Data: effective electron mass, density and volume per atom of crystals of three elements

Calculated effective electron mass, density and volume per atom of 6 crystals of three elements are given below. Method: LDA+U. Program: unnamed code.

```
crystal  structure  electron mass (mₑ)  density (g/cm³)  volume per atom (Å³)
TiSiO4        Cmmm                0.90            4.349                   8.9
ZrGeO4       P-4m2                0.27            6.162                  10.2
ZnSnO3         R32                0.20            6.975                  11.1
CrWO6           Pm                1.12            4.878                  14.1
LiYO2     P6_3/mmc                0.50            3.690                  14.4
MgSn3O4        P-1                0.48            5.639                  16.4
```

Density and effective electron mass tend to move in opposite directions: where density is higher, effective electron mass is mostly smaller. Against the tendency: density 4.878 g/cm³ for CrWO6 and 3.690 g/cm³ for LiYO2, effective electron mass 1.12 mₑ and 0.50 mₑ. The effective electron mass of CrWO6 is thus larger despite its higher density.